The table reports shear modulus and density for 12 crystals that contain germanium. These values were not measured but calculated, with MACE-MPA-0 in MACE 0.3.16.

```
crystal             shear modulus (GPa)  density (g/cm³)
NbCo6Si3Ge3 (P6mm)                   84            7.701
CoPt5Si5Ge (Pm)                      62           12.107
Ni3Ru5Si2Ge2 (Pm)                    62            9.582
GaInSiGeO7 (P1)                      55            5.037
Pd6SiGe2 (P3)                        42            9.854
Pd6SiGeSn (P-6)                      38            9.964
Si8Ge7C (F-43m)                      36            3.812
Ba3GeO4 (Pm-3m)                      36            5.715
Ba3Al3Si2Ge (R32)                    31            4.139
Ge4TeSeS2 (C2/m)                     31            5.189
Ba3Al3SiGe2 (R32)                    30            4.374
Na2GeS3 (Cmc2_1)                     11            2.317
```

Values of the density range from 2.317 g/cm³ for Na2GeS3 to 12.107 g/cm³ for CoPt5Si5Ge. Crystals with a higher shear modulus tend to have a higher density as well.

Counter to the trend, NbCo6Si3Ge3 shows a density of 7.701 g/cm³, which is lower than the 9.964 g/cm³ found for Pd6SiGeSn, even though NbCo6Si3Ge3 has the higher shear modulus (84 GPa against 38 GPa). When the table is divided into the 9 crystals that contain silicon and the others, mean densities of 7.397 g/cm³ and 4.407 g/cm³ are found, respectively.